Table of band gap and surface energy for films that contain arsenic

I calculated the band gap and surface energy of 16 films that contain arsenic with PBE in CP2K, and the table below lists the results.

| crystal | crystal structure | film | band gap (eV) | surface energy (J/m²) |
|---|---|---|---|---|
| LaCo2As2(101) | I4/mmm | 11.4 Å | 0.0 | 1.103 |
| GaCo2As(001) | P2_1 | 9.4 Å | 0.0 | 1.071 |
| TaSiAs(100) | P4/nmm | 8.8 Å | 0.0 | 1.915 |
| SrNi2As2(101) | I4/mmm | 11.6 Å | 0.0 | 0.720 |
| NbAs(100) | I4_1md | 3.4 Å | 0.0 | 1.678 |
| TaNbAsP(010) | Imm2 | 6.8 Å | 0.0 | 2.387 |
| CoAsP(100) | P2_1 | 15.6 Å | 0.0 | 0.995 |
| Al2GaSbAs2(010) | Cm | 6.3 Å | 0.3 | 0.618 |
| AlGaInAs3(11-20) | P3m1 | 6.2 Å | 0.4 | 0.557 |
| AlInAs2(11-20) | R3m | 6.3 Å | 0.5 | 0.567 |
| Ga2AsN(11-20) | R3m | 7.1 Å | 0.5 | 0.168 |
| AlIn4As5(010) | Cm | 6.5 Å | 0.5 | 0.518 |
| GaInAsP(11-20) | R3m | 6.2 Å | 0.5 | 0.515 |
| AlGaAsN(11-20) | P3m1 | 7.0 Å | 0.9 | −0.046 |
| AlAs(110) | zinc blende | 12.2 Å | 1.1 | 0.722 |
| Al2GaAs2P(11-20) | P3m1 | 7.9 Å | 1.2 | 0.712 |

The surface energy of TaNbAsP(010), 2.387 J/m², is the highest surface energy here, while that of AlGaAsN(11-20), −0.046 J/m², is the lowest surface energy. The band gap and the surface energy tend to move in opposite directions in this table, although a few rows break the pattern. I note AlAs(110) as an exception. Against AlGaInAs3(11-20), it has the larger band gap (1.1 eV against 0.4 eV), while its surface energy is higher (0.722 J/m² against 0.557 J/m²). Mean surface energy: 0.514 J/m² over the 7 crystals that contain gallium, 1.178 J/m² over all others.